The densities of states near the Fermi level below are computed values. We got them with rSCAN in VASP 6.6.1, for 7 crystals of space group I4mm that contain oxygen. We didn't relax the structures in this step. They'd been relaxed with PBE before. Everything is calculated except the mean atomic mass. That one you read off the formula.

```
crystal   mean atomic mass (u)  DOS within 0.2 eV of the Fermi level (states/eV per atom)
TiCuPbO4                 54.66                                                      0.133
KLaMoO4                  48.28                                                      0.266
KLaWO4                   60.83                                                      0.385
NaLaIrO4                 59.73                                                      0.517
KLaIrO4                  62.03                                                      0.543
RbLaIrO4                 68.66                                                      0.583
CsLaIrO4                 75.43                                                      0.680
```

Put the mean atomic mass next to the density of states near the Fermi level. Mostly, when one goes up, so does the other. But look at TiCuPbO4 and KLaMoO4. TiCuPbO4 has the higher mean atomic mass, 54.66 u against 48.28 u. Yet its density of states near the Fermi level is lower: 0.133 states/eV per atom against 0.266 states/eV per atom.